The table below lists the ionisation energy, minimum direct gap and electron affinity of 13 single layers. I calculate all values with LDA in SIESTA 5.4.2. I relaxed the crystal structures beforehand with rev-vdW-DF2, a different method from the one behind these values.

<table>
<tr><th>crystal</th><th>ionisation energy (eV)</th><th>minimum direct gap (eV)</th><th>electron affinity (eV)</th></tr>
<tr><td>GeSe</td><td>4.8</td><td>1.1</td><td>3.66</td></tr>
<tr><td>GeSnSb4Te8</td><td>5.0</td><td>0.8</td><td>4.42</td></tr>
<tr><td>SnSb2Te4</td><td>5.1</td><td>0.8</td><td>4.44</td></tr>
<tr><td>GaBi2SbTe6</td><td>5.3</td><td>0.7</td><td>5.02</td></tr>
<tr><td>GeBi2Te4</td><td>5.4</td><td>1.2</td><td>4.36</td></tr>
<tr><td>GeSnPI</td><td>5.5</td><td>1.1</td><td>4.44</td></tr>
<tr><td>InB2N3</td><td>5.6</td><td>3.4</td><td>2.29</td></tr>
<tr><td>MoSe2</td><td>5.7</td><td>1.5</td><td>4.22</td></tr>
<tr><td>GeSiO3</td><td>6.0</td><td>4.7</td><td>1.74</td></tr>
<tr><td>MoS2</td><td>6.1</td><td>1.8</td><td>4.36</td></tr>
<tr><td>Sc2Ge2S5</td><td>6.1</td><td>1.0</td><td>5.13</td></tr>
<tr><td>ZrSnF6</td><td>7.2</td><td>4.9</td><td>2.23</td></tr>
<tr><td>CaCl2</td><td>8.2</td><td>5.9</td><td>2.64</td></tr>
</table>

CaCl2 has the highest ionisation energy in the table, 8.2 eV, and GeSe the lowest, 4.8 eV. As a rule, though not a strict one, a crystal with a larger minimum direct gap also has a higher ionisation energy. InB2N3 and Sc2Ge2S5 go against this: InB2N3 has the larger minimum direct gap (3.4 eV against 1.0 eV), yet its ionisation energy is lower, 5.6 eV against 6.1 eV. GeSe and GaBi2SbTe6 break the trend too: GeSe has the larger minimum direct gap (1.1 eV against 0.7 eV), yet its ionisation energy of 4.8 eV is lower than the 5.3 eV of GaBi2SbTe6.